## Results for crystals with the wurtzite structure: band gap, minimum optical phonon frequency, maximum zone-centre phonon frequency without LO shift and lattice parameter c

For 8 crystals with the wurtzite structure, the band gap, minimum optical phonon frequency, maximum zone-centre phonon frequency without LO shift and lattice parameter c were calculated with PBE+D3(BJ), using GPAW, and the results are collected in the table.

```
crystal	band gap (eV)	min. optical phonon at Γ (cm⁻¹)	max. phonon at Γ, no LO shift (cm⁻¹)	c (Å)
HgTe	0.0	15	136	7.59
HgSe	0.0	17	175	7.16
HgS	0.0	22	282	6.85
CdTe	0.8	24	146	7.53
InSb	0.0	26	176	7.58
MgTe	2.6	35	269	7.39
CdO	0.0	53	431	5.72
AlN	4.2	235	723	4.99
```

No crystal here exceeds AlN in maximum zone-centre phonon frequency without LO shift, which reaches 723 cm⁻¹, and none falls below HgTe, which comes to 136 cm⁻¹. In most pairs of crystals, the one with the larger lattice parameter c has the lower maximum zone-centre phonon frequency without LO shift. Compare InSb with HgSe: although InSb has the larger lattice parameter c, 7.58 Å as opposed to 7.16 Å, its maximum zone-centre phonon frequency without LO shift (176 cm⁻¹) is higher than that of HgSe (175 cm⁻¹). If only the 3 crystals that contain tellurium are taken, the mean maximum zone-centre phonon frequency without LO shift is 184 cm⁻¹. For the crystals that remain it is 357 cm⁻¹. The series HgS 282 cm⁻¹, HgSe 175 cm⁻¹, HgTe 136 cm⁻¹ replaces one element by the next one down its group at each step, and the maximum zone-centre phonon frequency without LO shift decreases every time.